The table lists surface energy and work function for 7 films that contain tungsten, calculated with rev-vdW-DF2 in CP2K.

| crystal | crystal structure | film | surface energy (J/m²) | work function (eV) |
|---|---|---|---|---|
| NbW2(10-10) | CdI2 type | 11.7 Å | 3.63 | 4.4 |
| WSi2(001) | I4/mmm | 3.9 Å | 2.57 | 4.7 |
| WMo(010) | Cmmm | 6.7 Å | 3.43 | 5.0 |
| WMo2(001) | Fmmm | 6.7 Å | 3.19 | 4.8 |
| WN(10-10) | wurtzite | 7.6 Å | 1.72 | 4.6 |
| WSiGe(110) | I4mm | 13.8 Å | 2.19 | 4.6 |
| WP2(100) | C2/m | 7.4 Å | 1.85 | 5.1 |

No clear trend links the surface energy to the work function in these crystals. Of all crystals here, WP2(100) has the largest work function and NbW2(10-10) the smallest.